Calculations with r2SCAN, carried out in VASP, provide the outward shift of the neighbours, defect formation energy and maximum shift of a host atom of the 14 point defects in crystals that contain indium listed in the table below.

| crystal | crystal structure | defect | mean outward shift of neighbours (Å) | defect formation energy (eV) | max. shift of a host atom (Å) |
|---|---|---|---|---|---|
| AlGaInAs3 | P3m1 | As vacancy (next to 3 Al and 1 In), cell of 23 atoms | −0.16 | 3.80 | 0.88 |
| AlInSbP | R3m | P vacancy, cell of 27 atoms | −0.26 | 3.23 | 0.55 |
| In3SbAsP | Imm2 | P vacancy, cell of 29 atoms | −0.28 | 2.74 | 0.53 |
| In2AsP | P-4m2 | As vacancy, cell of 31 atoms | −0.30 | 2.88 | 0.42 |
| In2PN | R3m | P vacancy, cell of 27 atoms | −0.19 | 0.68 | 0.39 |
| AlInSbAs | P3m1 | In vacancy (next to 4 As), cell of 35 atoms | −0.19 | 3.35 | 0.28 |
| Ga2In2SbAs3 | Pm | As-on-Ga antisite (next to 4 As), cell of 32 atoms | 0.13 | 1.90 | 0.18 |
| Ga3In3AsP5 | P3m1 | P-on-Ga antisite (site 2 of 3), cell of 36 atoms | 0.03 | 2.76 | 0.17 |
| AlInAsP | Cm | In-on-Al antisite (next to 1 As and 3 P), cell of 36 atoms | 0.15 | 0.60 | 0.15 |
| AlIn2AsP2 | P3m1 | P-on-In antisite (next to 3 As and 1 P), cell of 24 atoms | −0.05 | 2.39 | 0.11 |
| InAg3 | P-3m1 | Ag vacancy (next to 9 Ag and 3 In), cell of 35 atoms | −0.03 | 0.72 | 0.09 |
| AlGaIn2SbAs3 | Pm | As-on-In antisite (next to 2 As and 2 Sb), cell of 32 atoms | −0.02 | 1.57 | 0.09 |
| LiInTe2 | I-42d | Li-on-In antisite, cell of 32 atoms | −0.03 | 1.56 | 0.08 |
| ScInN2 | R-3m | Sc-on-In antisite, cell of 32 atoms | −0.03 | −4.33 | 0.05 |

Of the crystals in the table, the As vacancy in AlGaInAs3 has the highest defect formation energy (3.80 eV) and the Sc-on-In antisite in ScInN2 the lowest (−4.33 eV). As a general tendency, rather than a rule, the crystals with a larger maximum shift of a host atom are also those with a higher defect formation energy. The tendency does not hold for the P vacancy in In2PN and the P-on-In antisite in AlIn2AsP2. The maximum shift of a host atom is 0.39 Å for the P vacancy in In2PN and 0.11 Å for the P-on-In antisite in AlIn2AsP2, but the defect formation energy of the P vacancy in In2PN, 0.68 eV, is lower than the 2.39 eV of the P-on-In antisite in AlIn2AsP2. Another case of this kind concerns the P vacancy in In3SbAsP and the In vacancy in AlInSbAs. Of the two, the P vacancy in In3SbAsP has the larger maximum shift of a host atom, 0.53 Å as opposed to 0.28 Å, whereas its defect formation energy is lower: 2.74 eV against 3.35 eV for the In vacancy in AlInSbAs. A mean defect formation energy of 2.44 eV is found for the 9 crystals that contain arsenic, compared with 0.37 eV for the rest of the table.

The defect energies refer to neutral defects, with atoms exchanged with the pure elements.